### Table of crystals that contain germanium with their computed effective hole mass and band gap

What you see in the table are the effective hole mass and band gap of 12 crystals that contain germanium, calculated with r2SCAN using VASP 6.6.1. These calculations use structures that were relaxed with a different method, r2SCAN+rVV10. The mean atomic mass is just the formula's atomic masses averaged, so it is not an output of the calculations.

| crystal | hole mass (mₑ) | band gap (eV) | mean atomic mass (u) |
|---|---|---|---|
| MgZrGe2O5 (P3m1) | 4.29 | 1.3 | 38 |
| CdGePb2O4 (I4mm) | 2.28 | 0.7 | 83 |
| Ge3PbS4 (Pm) | 1.20 | 1.1 | 69 |
| In2Ge2S5 (P-3m1) | 0.64 | 0.5 | 59 |
| InGeBi3Se7 (P3m1) | 0.49 | 0.8 | 114 |
| GeBi2Se4 (R3m) | 0.48 | 0.3 | 115 |
| Ge4TeSeSO (Pm) | 0.43 | 0.6 | 68 |
| ScGeBiTe4 (R3m) | 0.34 | 0.9 | 120 |
| AlGeTe3 (P-31m) | 0.32 | 1.4 | 96 |
| GeBi3SbSe7 (P3m1) | 0.27 | 0.5 | 115 |
| Ge3PbTe4 (Pm) | 0.22 | 0.3 | 117 |
| GeBiSb3Te7 (P3m1) | 0.09 | 0.4 | 128 |

Of all the crystals here, MgZrGe2O5 has the largest effective hole mass, at 4.29 mₑ, and GeBiSb3Te7 has the smallest, at 0.09 mₑ. In general, a higher mean atomic mass comes with a smaller effective hole mass in this table, with some exceptions. One pair that breaks the pattern is GeBi2Se4 and AlGeTe3. The mean atomic mass of GeBi2Se4 is 115 u and that of AlGeTe3 is 96 u, yet the effective hole mass of GeBi2Se4, 0.48 mₑ, is larger than the 0.32 mₑ of AlGeTe3. There is a further exception when you compare CdGePb2O4 with In2Ge2S5. The mean atomic mass of CdGePb2O4 is higher (83 u versus 59 u). Its effective hole mass is nevertheless larger, 2.28 mₑ against 0.64 mₑ for In2Ge2S5. For the 3 crystals that contain oxygen, the effective hole mass averages 2.33 mₑ, compared with 0.45 mₑ for the remaining ones.

Calculations like these do not tell us whether all of these crystals can be made, and some exist only on paper.